We calculate the band gaps of 15 crystals that contain magnesium. We use LDA and run the calculations in GPAW 26.7.0. The table below shows the results. The crystal structures come from an earlier relaxation with r2SCAN. The mean atomic mass is not a calculated result. It follows from the formula alone.

| crystal | mean atomic mass (u) | band gap (eV) |
|---|---|---|
| MgGeO2 (Pnma) | 32.23 | 1.14 |
| MgCd4HgSe3S3 (Cm) | 83.97 | 0.52 |
| Mg3PbS4 (Pm-3m) | 51.04 | 0.00 |
| MgSnAsP (I2_12_12_1) | 62.23 | 0.73 |
| MgF2 (rutile) | 20.77 | 6.73 |
| MgSnP2 (R3m) | 51.24 | 0.00 |
| MgGaAu (P-62m) | 97.00 | 0.00 |
| MgHg2Se2S (P3m1) | 102.58 | 0.00 |
| MgZn2O3 (P-3m1) | 33.84 | 1.90 |
| MgGa2Se4 (I-42m) | 68.52 | 1.04 |
| KMgBiH6 (P3m1) | 30.94 | 2.16 |
| CaMgC4 (Cmmm) | 18.74 | 1.87 |
| Mg5CdO6 (Cm) | 27.49 | 2.09 |
| MgZnCu6 (P4/mmm) | 58.87 | 0.00 |
| Mg4Hg2Te4SeS (C2) | 93.32 | 0.86 |

As a rule, a higher mean atomic mass comes with a smaller band gap. The rule is a tendency, not a law. An exception is Mg4Hg2Te4SeS against Mg3PbS4. Its mean atomic mass is higher (93.32 u against 51.04 u), yet its band gap is larger (0.86 eV against 0.00 eV).